Calculated values of change in volume per atom and distance to the site's neighbours are given below for 18 point defects in crystals that contain nickel. All calculations were performed with PET-OMAD-S in UPET.

```
crystal     crystal structure                                                             defect  change in volume (%)  mean distance to neighbours (Å)
Zr2NiAs2             P6_3/mmc                                                             25% Sc                  0.11                           2.8445
NiPdSiGe                   Pm                                         Pb-doped, cell of 32 atoms                  2.50                           2.7528
Al3NiCu                  P3m1                                         Cd-doped, cell of 30 atoms                  1.31                           2.7197
Ni3PtSi4                   R3                                                             25% Ge                  2.87                           2.6726
Mg3Ni3As4               P-43m                                         Al-doped, cell of 30 atoms                 -0.69                           2.6622
TiAl2NiCu4               Pmmm                      25% Ge, +1% biaxial strain in the (010) plane                  0.49                           2.6616
Zn2Ni2SbAs               P4mm                                         Ga-doped, cell of 24 atoms                 -0.30                           2.6514
Ni4Si3Ge                   Pm                                         Pb-doped, cell of 32 atoms                  2.68                           2.6249
LuNiBi                  I-4m2  Si-doped, −1% biaxial strain in the (001) plane, cell of 24 atoms                 -1.19                           2.5929
NiPt4Si5                 P3m1                                         Pd-doped, cell of 30 atoms                 -0.06                           2.5594
LiTlNi2              P6_3/mmc                                         Ag-doped, cell of 24 atoms                  1.50                           2.5505
NiSi2                fluorite                                                           6.25% Bi                  6.09                           2.5152
Co2NiS4                spinel                                         Sb-doped, cell of 28 atoms                  5.76                           2.4535
NiSi                     Pmmn                                                           6.25% Al                  0.44                           2.4185
AlGaNi2                P4/mmm                                                           12.5% Si                 -0.56                           2.4048
Co3NiSi8                Pm-3m                                         Zn-doped, cell of 24 atoms                  0.84                           2.3771
NiSe2                    Pa-3                                          S-doped, cell of 24 atoms                 -0.91                           2.3629
CoNi2Si6                P-3m1                                                             25% Fe                 -0.43                           2.2985
```

No clear relation between the distance to the site's neighbours and the change in volume per atom is seen in this table. For Ni3PtSi4 with 25% Ge and Al-doped Mg3Ni3As4, the values of distance to the site's neighbours lie close together (2.6726 Å, 2.6622 Å), whereas those of change in volume per atom do not (2.87 %, -0.69 %).